The table lists electron affinity, ionisation energy and minimum direct gap for 14 films with (10-10) faces. All values were calculated with HSE06@PBE in GPAW 26.7.0. Before these calculations, all crystal structures had been relaxed with PBEsol.

```
crystal           crystal structure                    film  electron affinity (eV)  ionisation energy (eV)  minimum direct gap (eV)
Ga5InAs6(10-10)                P31m                  12.1 Å                     3.6                    5.41                     1.78
NaLi2H3(10-10)                P-3m1                   7.9 Å                     1.2                    4.24                     3.62
GaN(10-10)                 wurtzite                   8.3 Å                     3.7                    6.54                     2.83
K2GeF6(10-10)                 P-3m1                  19.5 Å                     0.9                    9.22                     8.36
LiAgCl2(10-10)                 R-3m                   6.5 Å                     4.3                    6.99                     2.73
CdHgS2(10-10)                P6_3mc                   3.6 Å                     4.0                    6.12                     2.16
Ga3Sb2P(10-10)                    –  11 Å, P at the surface                     4.3                    5.17                     0.92
GaInO3(10-10)              P6_3/mmc                  11.5 Å                     4.7                    7.25                     2.66
Sr2MgH5Br(10-10)                  –  9 Å, Br at the surface                     2.0                    5.19                     3.23
Ga3As2P(10-10)               P6_3mc                   3.4 Å                     3.1                    5.72                     2.62
GeC(10-10)                 wurtzite        14.0 Å, H-capped                     1.4                    4.86                     3.43
LiIO3(10-10)                   P6_3                   4.7 Å                     1.5                    7.36                     6.16
Ga5InN6(10-10)                 P31m                   4.9 Å                     4.3                    6.62                     2.34
ZnTe(10-10)                  P6_3mc                   7.4 Å                     3.3                    5.64                     2.29
```

A larger minimum direct gap goes with a smaller electron affinity in most cases here. An exception is GaInO3(10-10). It has a larger minimum direct gap than Ga5InAs6(10-10) (2.66 eV and 1.78 eV), yet a larger electron affinity (4.7 eV and 3.6 eV).

The mean minimum direct gap is 2.19 eV for the 6 crystals that contain gallium and 4.00 eV for the rest. Of these crystals, K2GeF6(10-10) has the largest minimum direct gap, at 8.36 eV. Ga3Sb2P(10-10) has the smallest minimum direct gap, at 0.92 eV. GaInO3(10-10) and Ga3As2P(10-10) nearly match in minimum direct gap, at 2.66 eV and 2.62 eV. They differ clearly in electron affinity, at 4.7 eV and 3.1 eV.